**Computed bulk modulus, mean nearest-neighbour distance and band gap for crystals that contain magnesium**

The table brings together 14 crystals that contain magnesium and their bulk modulus, mean nearest-neighbour distance and band gap, every figure the result of a calculation with HSE06, run in the unnamed plane-wave code.

| crystal | structure | bulk modulus (GPa) | mean nearest-neighbour distance (Å) | band gap (eV) |
|---|---|---|---|---|
| MgNb2O6 | C2/m | 116 | 1.8630 | 5.610 |
| MgO | wurtzite | 123 | 1.9712 | 5.170 |
| MgZn3C4N8 | R-3m | 115 | 1.4631 | 3.397 |
| MgTe | R3m | 37 | 2.7981 | 3.301 |
| MgSe | rock salt | 66 | 2.7326 | 2.663 |
| MgCu2SiSe2S2 | Fmm2 | 67 | 2.2673 | 2.402 |
| Mg6TeSe5 | C2/m | 63 | 2.7053 | 2.171 |
| Mg2Cd3Te5 | I-4m2 | 38 | 2.8157 | 2.126 |
| MgBe7C4 | P-43m | 189 | 1.9101 | 1.719 |
| MgWN2 | P6_3/mmc | 288 | 2.1207 | 1.556 |
| Mg2C | antifluorite | 100 | 2.3445 | 1.399 |
| Mg6Te5Se | C2/m | 52 | 2.8571 | 1.177 |
| MgTe | rock salt | 51 | 2.9647 | 1.078 |
| Mg3ZnSi2 | Pn-3m | 60 | 2.7015 | 0.000 |

The bulk modulus spans the range from 37 GPa for MgTe (R3m) to 288 GPa for MgWN2. The mean nearest-neighbour distance and the bulk modulus pull in opposite directions for most of these crystals, a larger mean nearest-neighbour distance generally coming with a lower bulk modulus.

The trend is not without exceptions. The mean nearest-neighbour distance of MgWN2 is larger than that of MgZn3C4N8, 2.1207 Å compared with 1.4631 Å, but the bulk modulus of MgWN2 is higher: 288 GPa against 115 GPa. Those 5 crystals that contain tellurium come out at 48 GPa for the mean bulk modulus, and the remaining crystals at 125 GPa.